**Computed maximum gap near the Fermi level, distance to the site's neighbours and change in volume per atom of selected aluminium-doped crystals**

For 8 aluminium-doped crystals, the maximum gap near the Fermi level, distance to the site's neighbours and change in volume per atom were calculated with r2SCAN using the unnamed code, and the results are given below.

| crystal | crystal structure | defect | max. gap near the Fermi level (eV) | mean distance to neighbours (Å) | change in volume (%) |
|---|---|---|---|---|---|
| Si3As4 | P31c | Al-doped, cell of 28 atoms | 0.39 | 2.454 | 0.5 |
| BeCdGe2As4 | I-4 | Al-doped, cell of 40 atoms | 0.64 | 2.469 | −0.2 |
| Mg2Zn2Hg3Te7 | Cm | Al-doped, cell of 28 atoms | 0.85 | 2.678 | 1.5 |
| Zn3CdO4 | Pm | Al-doped, −1.5% biaxial strain in the (001) plane, cell of 32 atoms | 0.87 | 1.789 | −0.1 |
| Y2ZnNiO6 | R-3 | Al-doped, cell of 40 atoms | 0.93 | 1.909 | −1.0 |
| Zn2CdTe3 | P6_3mc | Al-doped, cell of 36 atoms | 1.14 | 2.709 | 1.1 |
| ZnCdTe2 | Cm | Al-doped, cell of 32 atoms | 1.28 | 2.674 | 1.3 |
| MgGeP2 | Pna2_1 | Al-doped, cell of 32 atoms | 1.69 | 2.357 | 0.1 |

Crystals with a larger distance to the site's neighbours mostly have a larger change in volume per atom as well. Al-doped BeCdGe2As4 goes against this tendency: its distance to the site's neighbours is larger than that of Al-doped MgGeP2 (2.469 Å against 2.357 Å), yet its change in volume per atom is smaller (−0.2 % against 0.1 %). The 3 crystals that contain tellurium have a mean change in volume per atom of 1.3 %, while the others have one of −0.1 %. The largest change in volume per atom belongs to Al-doped Mg2Zn2Hg3Te7, at 1.5 %, while Al-doped Y2ZnNiO6 has the smallest, at −1.0 %.